**Values of mean nearest-neighbour distance and formation energy in crystals of space group P3m1**

What follows is a table of mean nearest-neighbour distance and formation energy for 11 crystals of space group P3m1, computed with PBEsol in VASP 6.6.1. I should add that the mean atomic mass was not calculated in the runs. You get it from the formula alone.

| crystal | mean atomic mass (u) | mean nearest-neighbour distance (Å) | formation energy (eV/atom) |
|---|---|---|---|
| B3As2N | 33 | 1.826 | 0.13 |
| Cu7Ag2Sn3 | 85 | 2.610 | 0.06 |
| Mn2PBr | 55 | 2.320 | 0.04 |
| InNiPdSn | 100 | 2.566 | -0.01 |
| InCu3Au3Sn5 | 124 | 2.652 | -0.14 |
| CdHg7Te2S6 | 123 | 2.575 | -0.19 |
| Zn2HgTeS2 | 87 | 2.432 | -0.41 |
| CdSnSeS | 86 | 2.807 | -0.47 |
| Al3NiPt4 | 115 | 2.525 | -0.58 |
| ZrTiVN3 | 39 | 2.118 | -1.65 |
| LaY2GaO6 | 48 | 2.209 | -3.00 |

There is a tendency for a higher mean atomic mass to go with a larger mean nearest-neighbour distance. It is a tendency, not a strict rule. The tendency does not hold for CdHg7Te2S6 and CdSnSeS. Although CdHg7Te2S6 has a higher mean atomic mass (123 u against 86 u), its mean nearest-neighbour distance (2.575 Å) is smaller than that of CdSnSeS (2.807 Å). CdSnSeS has the largest mean nearest-neighbour distance in the table, at 2.807 Å. The smallest mean nearest-neighbour distance belongs to B3As2N, at 1.826 Å.